Crystals that contain silicon: mean nearest-neighbour distance and density of states near the Fermi level

Values of mean nearest-neighbour distance and density of states near the Fermi level for 19 crystals that contain silicon follow. They were calculated with revTPSS in VASP 6.6.1.

```
crystal	structure	mean nearest-neighbour distance (Å)	DOS within 0.2 eV of the Fermi level (states/eV per atom)
SiSn	R-3m	2.545	0.3
Si2GeC	Pmn2_1	2.020	0.1
Ni3Pd3Si2Ge	P-6	2.368	0.2
MgNi3Si	Pm-3m	2.260	0.6
PdPtSi	half-Heusler	2.453	0.5
Si3Sn5	P1	2.562	0.2
SiGe2Sn	R3m	2.470	0.0
PtSi	Pnma	2.429	0.2
TiSi2	I4/mmm	2.599	0.7
YNi2Si2	I4/mmm	2.429	0.6
TiSi	Pnma	2.467	0.3
CaSi	Cmcm	2.757	0.5
MoSi2	I4/mmm	2.594	0.1
WSi2	I4/mmm	2.600	0.1
CdSiN2	R-3m	1.805	0.2
Ti2VWSi4	Pmmm	2.511	0.6
RuSi2	fluorite	2.438	0.7
NiSi2	fluorite	2.327	0.3
LaOs2Si2	I4/mmm	2.566	0.5
```

Of all entries, CaSi has the largest mean nearest-neighbour distance and CdSiN2 the smallest mean nearest-neighbour distance, at 2.757 Å and 1.805 Å. Density of states near the Fermi level and mean nearest-neighbour distance show no clear relation in this table.